Crystals that contain tantalum: calculated elastic constant C12, c-axis product of resistivity and mean free path and longitudinal speed of sound

Below are elastic constant C12, c-axis product of resistivity and mean free path and longitudinal speed of sound for 10 crystals that contain tantalum. All numbers come from PBE calculations run in VASP.

```
crystal  structure  C12 (GPa)  c-axis product of resistivity and mean free path (×10⁻¹⁶ Ω m²)  longitudinal speed of sound (km/s)
HfTaC2      P4/mmm      179.6                                                           9.117                               6.465
TaNbP2       P-6m2      112.5                                                          36.192                               6.369
TaN          P-62m      207.7                                                          37.562                               6.263
TaNbN         P3m1      118.3                                                           9.512                               5.948
TaMoN          R3m      218.6                                                           9.306                               5.499
TiTaSi2       R-3m       83.7                                                          12.995                               5.289
TaMoSi2       R-3m      121.8                                                           7.893                               5.111
TaCu2Ru     P4/mmm      201.2                                                          19.342                               4.849
TaW2        I4/mmm      178.2                                                          11.300                               4.843
TaAs         P-62m      128.1                                                          29.449                               4.278
```

Plotted against each other, c-axis product of resistivity and mean free path and elastic constant C12 show no clear pattern for these crystals. At 37.562 ×10⁻¹⁶ Ω m², the c-axis product of resistivity and mean free path of TaN is the largest in the set, while TaMoSi2 sits at the bottom with 7.893 ×10⁻¹⁶ Ω m².